**Niobium-doped crystals, calculated change in volume per atom and distance to the site's neighbours**

This section collects change in volume per atom and distance to the site's neighbours for 15 niobium-doped crystals. All values are my own r2SCAN results from VASP 6.6.1.

```
crystal   crystal structure                      defect  change in volume (%)  mean distance to neighbours (Å)
WO3                 P-42_1m  Nb-doped, cell of 32 atoms                 0.892                           1.9794
Si3Ge3N8                 C2  Nb-doped, cell of 28 atoms                 2.601                           1.9983
TaP                  I4_1md  Nb-doped, cell of 36 atoms                 0.070                           2.5346
TaRu                   R-3m  Nb-doped, cell of 32 atoms                 0.024                           2.8722
ZrSi2                  Cmcm  Nb-doped, cell of 30 atoms                -1.185                           2.7693
ZnO                wurtzite  Nb-doped, cell of 36 atoms                 1.964                           2.0626
TlW6O18                P6mm  Nb-doped, cell of 25 atoms                 3.124                           2.0069
TiTaRu2              P4/mmm  Nb-doped, cell of 32 atoms                 0.575                           2.6901
Hf2Ge                I4/mcm  Nb-doped, cell of 24 atoms                -0.837                           3.1752
ReO3              ReO3 type  Nb-doped, cell of 32 atoms                 1.227                           1.9407
Re3MoO12               Pmmm  Nb-doped, cell of 32 atoms                 1.785                           1.9598
Hf3TiN4                Pmmm  Nb-doped, cell of 32 atoms                -0.377                           2.2648
TaAs                 I4_1md  Nb-doped, cell of 36 atoms                 0.057                           2.6198
Ir3RuO8                Cmmm  Nb-doped, cell of 24 atoms                 1.571                           1.9824
Ta                      bcc  Nb-doped, cell of 32 atoms                -0.024                           2.8541
```

The change in volume per atom is largest for Nb-doped TlW6O18 and smallest for Nb-doped ZrSi2. On the whole, the distance to the site's neighbours falls as the change in volume per atom rises, though not for every pair. The tendency does not hold for Nb-doped TlW6O18 and Nb-doped ReO3. Although Nb-doped TlW6O18 has the larger change in volume per atom, 3.124 % compared with 1.227 %, its distance to the site's neighbours of 2.0069 Å is larger than the 1.9407 Å of Nb-doped ReO3. Averaged over the 6 crystals that contain oxygen, the change in volume per atom is 1.760 %. For the rest it is 0.100 %.